**Calculated outward shift of the neighbours, maximum shift of a host atom and defect formation energy of point defects in crystals that contain titanium**

This table holds 9 point defects in crystals that contain titanium. The outward shift of the neighbours, maximum shift of a host atom and defect formation energy shown for each were calculated with MACE-MPA-0 in MACE.

```
crystal     crystal structure                                                            defect  mean outward shift of neighbours (Å)  max. shift of a host atom (Å)  defect formation energy (eV)
BaTiO3                    R3m                                       O vacancy, cell of 34 atoms                                 0.231                          0.361                         4.798
ZrTiC2                 P4/mmm               C vacancy (next to 4 Ti and 2 Zr), cell of 31 atoms                                 0.126                          0.176                         0.304
Mg2Ti3O8               P6_3mc                        Mg vacancy (6-fold site), cell of 25 atoms                                 0.125                          0.166                         8.185
SrTiO3                 I4/mcm                                      Ti vacancy, cell of 39 atoms                                 0.089                          0.158                        14.445
HfTi2WSi8                  Pm                 Hf-on-Ti antisite (site 2 of 2), cell of 24 atoms                                 0.057                          0.118                         0.300
Ti6NO                   P-31c                                       O vacancy, cell of 63 atoms                                 0.025                          0.030                         5.942
TiNiGe                   Pnma                                      Ni vacancy, cell of 23 atoms                                −0.024                          0.160                         1.469
Ti2IrMoSi4                 Pm  Si vacancy (next to 2 Ir, 1 Mo, 2 Si and 4 Ti), cell of 31 atoms                                −0.060                          0.272                         0.853
Ti4PbP6O24                R-3                         O vacancy (site 2 of 4), cell of 34 atoms                                −0.221                          0.227                         4.562
```

Among these crystals, knowing the defect formation energy tells me little about the outward shift of the neighbours.

All defects here are neutral. Their energies refer to atoms exchanged with the pure elements.